The following 12 crystals that contain niobium were calculated with SCAN+rVV10 in VASP, and the table reports their formation energy, density and volume per atom. The mean atomic mass given in the table is derived from the composition alone.

```
crystal   structure  formation energy (eV/atom)  mean atomic mass (u)  density (g/cm³)  volume per atom (Å³)
TaNb2W5      I4/mmm                     -0.0800                160.75             16.4                  16.2
Ta3Nb         Fm-3m                      0.0000                158.94             15.0                  17.5
Ta5NbC3        P31m                     -0.6269                114.85             14.0                  13.6
NbAl5Ir2     I4/mmm                     -0.8116                 76.53              8.7                  14.6
NbAl5Pt2     I4/mmm                     -0.7978                 77.25              8.5                  15.0
NbV5C3         P31m                     -0.5472                 42.63              6.3                  11.2
NbMoSi4      P4/mmm                     -0.4471                 50.20              6.0                  13.9
NbAl5Ni2     I4/mmm                     -0.6123                 43.15              5.3                  13.6
Ti5NbC3        P31m                     -0.7182                 40.92              5.1                  13.2
CsNbO3         P4mm                     -2.7893                 54.76              5.1                  17.7
KNbO3          P4mm                     -2.8944                 36.00              4.7                  12.8
NaNbO3         P4mm                     -2.8234                 32.78              4.4                  12.3
```

The densities and mean atomic masses broadly follow each other: where the density is higher, the mean atomic mass is mostly higher too. A case that does not fit is the comparison of NbV5C3 (density 6.3 g/cm³, mean atomic mass 42.63 u) with CsNbO3 (density 5.1 g/cm³, mean atomic mass 54.76 u), where the higher density is accompanied by a lower mean atomic mass. Density is mean atomic mass over volume per atom. For CsNbO3, the volume per atom of 17.7 Å³ exceeds the 11.2 Å³ of NbV5C3 by enough to make CsNbO3 the less dense of the two, even though its atoms are heavier. For the 3 entries that contain tantalum, the density averages 15.1 g/cm³. The corresponding mean for the other entries is 6.0 g/cm³.